### Volume per atom, formation energy and density of crystals of space group P-6m2 from calculation

Below are 8 crystals of space group P-6m2. Their volume per atom, formation energy and density come from PET-OMat-S calculations carried out in UPET 0.3.1.

| crystal | volume per atom (Å³) | formation energy (eV/atom) | density (g/cm³) |
|---|---|---|---|
| ScGa3C3 | 14.3 | 0.60 | 4.82 |
| Ag3Rh | 16.7 | 0.13 | 10.61 |
| Co3Ru | 11.7 | 0.11 | 9.83 |
| CuPt3 | 14.8 | -0.05 | 18.15 |
| ZrCo6Si2Sn4 | 14.8 | -0.20 | 8.40 |
| Cs6AsP | 49.9 | -0.21 | 3.76 |
| Hf6VSiC4 | 14.8 | -0.72 | 11.23 |
| Ti4TaN5 | 10.1 | -1.44 | 7.28 |

CuPt3 has the highest density in the table, 18.15 g/cm³, and Cs6AsP the lowest, 3.76 g/cm³. Sorting the crystals by density gives no clear pattern in their volume per atom. Two quantities fix the density: the mean atomic mass and the volume per atom. Their ratio, with mass in u and volume in Å³, becomes g/cm³ after multiplication by 1.6605.